Listed here are 12 point defects in crystals that contain tin together with their distance to the site's neighbours, change in volume per atom and substitution energy, each value having been calculated at the PBE level in the unnamed code.

```json
[
  {"crystal": "SnO2", "crystal structure": "Pbcn", "defect": "In-doped, cell of 24 atoms", "mean distance to neighbours (Å)": 2.178, "change in volume (%)": 1.6, "substitution energy (eV)": 2.2},
  {"crystal": "SiGe2Sn3N8", "crystal structure": "Pm", "defect": "Sb-doped, cell of 42 atoms", "mean distance to neighbours (Å)": 2.052, "change in volume (%)": 0.9, "substitution energy (eV)": 1.6},
  {"crystal": "Cs2SnCl6", "crystal structure": "Fm-3m", "defect": "In-doped, cell of 36 atoms", "mean distance to neighbours (Å)": 2.548, "change in volume (%)": -0.2, "substitution energy (eV)": 1.6},
  {"crystal": "Si5Ge4Sn", "crystal structure": "Imm2", "defect": "S-doped, cell of 50 atoms", "mean distance to neighbours (Å)": 2.545, "change in volume (%)": 0.3, "substitution energy (eV)": 1.2},
  {"crystal": "SnPb2Se3", "crystal structure": "P-3m1", "defect": "Bi-doped, cell of 24 atoms", "mean distance to neighbours (Å)": 3.019, "change in volume (%)": 0.3, "substitution energy (eV)": 0.6},
  {"crystal": "LaNi2SiSn", "crystal structure": "I4mm", "defect": "Ga-doped, cell of 25 atoms", "mean distance to neighbours (Å)": 2.563, "change in volume (%)": 1.1, "substitution energy (eV)": 0.4},
  {"crystal": "Sn4As3", "crystal structure": "R-3m", "defect": "Cd-doped, cell of 28 atoms", "mean distance to neighbours (Å)": 2.824, "change in volume (%)": -1.0, "substitution energy (eV)": 0.2},
  {"crystal": "Si4GeSn3", "crystal structure": "P2", "defect": "As-doped, cell of 32 atoms", "mean distance to neighbours (Å)": 2.594, "change in volume (%)": -1.3, "substitution energy (eV)": 0.0},
  {"crystal": "Sn4TeSe2S5", "crystal structure": "Cm", "defect": "I-doped, cell of 24 atoms", "mean distance to neighbours (Å)": 3.118, "change in volume (%)": 2.1, "substitution energy (eV)": -0.1},
  {"crystal": "HfGe2Sn", "crystal structure": "R3m", "defect": "In-doped, cell of 28 atoms", "mean distance to neighbours (Å)": 2.720, "change in volume (%)": -0.1, "substitution energy (eV)": -0.2},
  {"crystal": "Ge3SnC4", "crystal structure": "Pm", "defect": "Ga-doped, cell of 32 atoms", "mean distance to neighbours (Å)": 2.061, "change in volume (%)": 0.2, "substitution energy (eV)": -0.4},
  {"crystal": "TiMn2SnO6", "crystal structure": "R3", "defect": "Sc-doped, cell of 40 atoms", "mean distance to neighbours (Å)": 2.138, "change in volume (%)": 0.0, "substitution energy (eV)": -0.4}
]
```

Among the crystals in the table, I-doped Sn4TeSe2S5 has the largest distance to the site's neighbours, at 3.118 Å, while Sb-doped SiGe2Sn3N8 has the smallest, at 2.052 Å. Within this set, the substitution energy does not follow the distance to the site's neighbours in any recognizable way. In-doped SnO2 and Sc-doped TiMn2SnO6 have nearly the same distance to the site's neighbours, 2.178 Å and 2.138 Å, yet their substitution energies differ clearly, at 2.2 eV and -0.4 eV.